## Maximum atomic spin moment and gap between filled and empty levels of point defects in crystals that contain selenium

Calculations with PBE0 in VASP 6.6.1 gave the maximum atomic spin moment and gap between filled and empty levels of the 12 point defects in crystals that contain selenium listed here. The crystal structures had been relaxed beforehand with PBE.

```
crystal,crystal structure,defect,max. spin moment of an atom (μB),gap between filled and empty levels (eV)
Hg2TeSe,P3m1,"Mn-doped, cell of 36 atoms",4.371,1.13
NaCrSe2,R-3m,"Li interstitial, cell of 29 atoms",3.442,0.00
Zn3Cd3TeSe3S2,P31m,"Cd vacancy, cell of 35 atoms",0.368,0.87
Mg2SeS,F-43m,"P-doped, cell of 32 atoms",0.324,0.00
ZnCd2SeS2,P3m1,12.5% As,0.301,0.00
NbTl3Se2S2,Fmm2,"S-on-Tl antisite (6-fold site), cell of 32 atoms",0.275,1.36
GeSe2,Fdd2,8.33% Sb,0.231,1.71
Cd2SeS,P3m1,"Au-doped, cell of 36 atoms",0.223,1.04
BeCdTeSe,P3m1,"Sb-doped, cell of 36 atoms",0.163,0.86
Mg4Te2SeS,Pm,"P-doped, cell of 32 atoms",0.146,0.00
Pb6SeS5,P-3m1,5.56% Cu,0.048,0.35
Cd4TeSe2S,Pm,"Cd vacancy (site 3 of 4), cell of 31 atoms",0.001,0.79
```

Sorting the crystals by gap between filled and empty levels left their values of maximum atomic spin moment without any clear pattern.